The table below lists the maximum atomic spin moments of 11 crystals that contain vanadium, as calculated with HSE03 in the unnamed code. The structures used here were obtained beforehand by relaxation with PBEsol. The mean atomic mass is included for reference. It is obtained from the formula, not from the calculations.

| crystal | structure | mean atomic mass (u) | max. spin moment of an atom (μB) |
|---|---|---|---|
| NbV3O8 | Cmmm | 31 | 1.1 |
| NbV3O8 | Cm | 31 | 1.3 |
| Ce2NbVO8 | I-4 | 46 | 0.9 |
| TaV3O8 | Cmmm | 38 | 1.1 |
| TiV3O8 | Cmmm | 27 | 0.8 |
| TiV3O8 | C2/m | 27 | 0.8 |
| VAsF | Cmmm | 48 | 2.0 |
| VSiN2F2 | Pm | 24 | 0.7 |
| VCuI2F | P2/m | 77 | 2.1 |
| RbV2O5 | Pmmn | 33 | 0.4 |
| TaVO4 | Cmc2_1 | 49 | 1.5 |

In this set, the maximum atomic spin moment is largest for VCuI2F and smallest for RbV2O5, with values of 2.1 μB and 0.4 μB. As a rule, the crystals with the larger maximum atomic spin moment are also those with the higher mean atomic mass. This does not hold for NbV3O8 (Cm) and Ce2NbVO8. The maximum atomic spin moment of NbV3O8 (Cm) is larger (1.3 μB against 0.9 μB), but its mean atomic mass is lower (31 u against 46 u). The 8 crystals that contain oxygen have a mean maximum atomic spin moment of 1.0 μB, the others one of 1.6 μB.